## Crystals of three elements and their calculated minimum direct gap and formation energy

For 17 crystals of three elements, the table gives the minimum direct gap and formation energy. These are calculated values, obtained with r2SCAN in VASP 6.6.1. Note the difference in origin: the mean atomic mass follows from the formula, while the other values were calculated.

| crystal | minimum direct gap (eV) | mean atomic mass (u) | formation energy (eV/atom) |
|---|---|---|---|
| Hf4GeSn3 (P-43m) | 0.16 | 142.84 | 0.5885 |
| Si3GeSn (R3m) | 0.22 | 55.12 | 0.1176 |
| Na2SnAs2 (Ibam) | 1.26 | 62.91 | −0.4291 |
| InPbI3 (Cmcm) | 2.27 | 140.54 | −0.8097 |
| TiSnS4 (P-4m2) | 0.64 | 49.14 | −0.9658 |
| TiRhAs (half-Heusler) | 2.01 | 75.23 | −1.0191 |
| CsGeI3 (Pnma) | 2.58 | 117.25 | −1.0584 |
| ScNiAs (half-Heusler) | 1.35 | 59.52 | −1.0962 |
| ZnSnO2 (Pmmn) | 1.60 | 54.02 | −1.1825 |
| LiBiO3 (R-3c) | 1.10 | 52.78 | −1.3374 |
| YSc5N6 (P-3m1) | 1.20 | 33.14 | −2.1532 |
| MgCrO4 (I4_1/amd) | 2.09 | 23.38 | −2.1541 |
| MgZnO2 (I-42d) | 2.57 | 30.42 | −2.2816 |
| MgV2O6 (C2/m) | 3.06 | 24.69 | −2.6899 |
| PbZrO3 (Pbam) | 3.24 | 69.28 | −2.7660 |
| ZrHfO4 (Pmmn) | 4.78 | 55.62 | −3.8270 |
| ZrHfO4 (P2_12_12) | 4.93 | 55.62 | −3.8315 |

As a rule of thumb, a higher formation energy goes with a smaller minimum direct gap in this table, with some exceptions. InPbI3 and LiBiO3 go against the tendency. Although the formation energy of InPbI3 is higher (−0.8097 eV/atom versus −1.3374 eV/atom), its minimum direct gap is larger than that of LiBiO3 (2.27 eV versus 1.10 eV). The 3 crystals that contain zirconium have a mean minimum direct gap of 4.32 eV, the others one of 1.58 eV. The minimum direct gap ranges from 0.16 eV for Hf4GeSn3 up to 4.93 eV for ZrHfO4 (P2_12_12).